## Films that contain zinc: surface energy and ionisation energy

The table below lists the surface energy and ionisation energy of 14 films that contain zinc, calculated with PBEsol in VASP.

| crystal | crystal structure | film | surface energy (J/m²) | ionisation energy (eV) |
|---|---|---|---|---|
| Mg2ZnO3(010) | Immm | 8.5 Å | 0.927 | 5.0 |
| Zn2Cd2TeS3(11-20) | P3m1 | 10.1 Å | 0.165 | 5.2 |
| MgZnO2(001) | I4_1/amd | 10.6 Å | 0.861 | 4.5 |
| LiZnPS4(100) | I-4 | 5.7 Å | 0.303 | 6.3 |
| CdZnS2(110) | I-42d | 4.0 Å | 0.391 | 6.1 |
| Mg3ZnS4(11-20) | P-6m2 | 6.3 Å | 0.535 | 5.7 |
| ZnF2(110) | rutile | 6.7 Å | 0.418 | 8.4 |
| MgZn4S5(100) | I-4 | 12.8 Å | 0.983 | 6.1 |
| ZnSe(10-10) | P6_3mc | 10.4 Å | 0.480 | 5.6 |
| MgZnCd2S4(010) | Cm | 10.0 Å | 0.426 | 6.2 |
| Zn2TeS(11-20) | P3m1 | 8.1 Å | 0.213 | 5.5 |
| Na2Zn2S3(010) | P2_1/c | 7.1 Å | 0.382 | 4.8 |
| ZnBe3O4(110) | Amm2 | 5.1 Å | 1.270 | 6.4 |
| ZnTe(10-10) | P6_422 | 9.9 Å | 0.345 | 4.8 |

ZnBe3O4(110) came out with the highest surface energy, 1.270 J/m². At the other end, Zn2Cd2TeS3(11-20) gave 0.165 J/m². The ionisation energy did not follow the surface energy in any evident way. ZnF2(110) and MgZnCd2S4(010) had nearly the same surface energy (0.418 J/m² and 0.426 J/m²) but clearly different ionisation energy: 8.4 eV against 6.2 eV. Of the entries, 3 contain oxygen. Their mean surface energy was 1.019 J/m², against 0.422 J/m² for the others.